For 8 point defects in crystals that contain aluminium, the table gives the distance to the site's neighbours and change in volume per atom as calculated with SevenNet-0 in SevenNet 0.13.0.

```
crystal     crystal structure                                                                defect  mean distance to neighbours (Å)  change in volume (%)
AlGaInN3                 P3m1                                             B-doped, cell of 24 atoms                            1.757                  -3.5
Al3As2P                  P3m1  Te-doped, +1.2% biaxial strain in the (0001) plane, cell of 24 atoms                            2.683                   1.4
Al                        fcc                                            Si-doped, cell of 36 atoms                            2.827                  -0.3
CeAl2             cubic Laves                                                                25% Zr                            3.272                  -3.2
Sc2Al                P6_3/mmc                                            Ga-doped, cell of 36 atoms                            3.085                   0.2
Al4CoRhRu2             P4/mmm                                                              12.5% Mo                            2.667                   0.6
GaAlN2                   P3m1                                             O-doped, cell of 32 atoms                            2.029                   0.9
AlGaFe3                  R-3m                                                              16.7% Cd                            2.792                   1.0
```

In this table, the change in volume per atom and the distance to the site's neighbours show no clear connection. No crystal in the table exceeds the distance to the site's neighbours of CeAl2 with 25% Zr (3.272 Å), and none falls below that of B-doped AlGaInN3 (1.757 Å).